**Change in volume per atom and distance to the site's neighbours in point defects in crystals that contain sulfur**

The table lists the change in volume per atom and distance to the site's neighbours of 8 point defects in crystals that contain sulfur. All values were calculated with MACE-MPA-0 in MACE.

```
crystal   crystal structure                                                              defect  change in volume (%)  mean distance to neighbours (Å)
Ga2CS                  P3m1  Zn-doped, +2% biaxial strain in the (0001) plane, cell of 36 atoms                   0.0                             2.21
ZnS                  P6_3mc                                                            6.25% In                   1.2                             2.49
Co3Sn2S2               R-3m                                                              25% Sb                   0.5                             2.73
Cd4TeS3                R-3m                                          In-doped, cell of 32 atoms                   0.4                             2.75
LiScS2                 R-3m                                          Sb-doped, cell of 28 atoms                   3.3                             2.78
ZnHgSeS                 R3m                                                            14.3% Cl                   1.2                             2.81
Mg3SeS2                P3m1                                          Br-doped, cell of 24 atoms                   0.9                             2.82
Pb5Se4S                R-3m                                          Sb-doped, cell of 30 atoms                  -0.6                             2.95
```

In this table, the distance to the site's neighbours of Sb-doped Pb5Se4S is the largest, at 2.95 Å. That of Zn-doped Ga2CS is the smallest, at 2.21 Å. There is no clear trend between the change in volume per atom and the distance to the site's neighbours among these crystals. Crystals that contain selenium number 3. On average their distance to the site's neighbours is 2.86 Å, against 2.59 Å for the others.